In this experiment the refractive index, minimum direct gap and static permittivity of 9 crystals that contain hafnium were computed with LDA, and the unnamed code was used for all runs. The table collects the results.

```
crystal	structure	long-wavelength refractive index	minimum direct gap (eV)	static relative permittivity
HfSnO4	F-43m	1.52	3.8	3.9
HfO2	P3_121	1.65	4.4	4.4
HfGeO4	F-43m	1.52	4.5	4.0
HfTiO4	F-43m	1.65	4.1	4.9
ZrHfO4	P4/mmm	2.37	3.3	35.5
CaHfF6	Fm-3m	1.41	7.4	5.5
Ba2HfTiO6	Fm-3m	2.36	2.5	69.9
HfSi5N8	I-4	2.30	3.5	13.9
HfO2	P4_2/nmc	2.28	4.6	56.3
```

Crystals with a larger minimum direct gap tend to have a lower refractive index. HfO2 (P4_2/nmc) and HfSnO4 go against this tendency: HfO2 (P4_2/nmc) has the larger minimum direct gap (4.6 eV against 3.8 eV), yet its refractive index is higher, 2.28 against 1.52.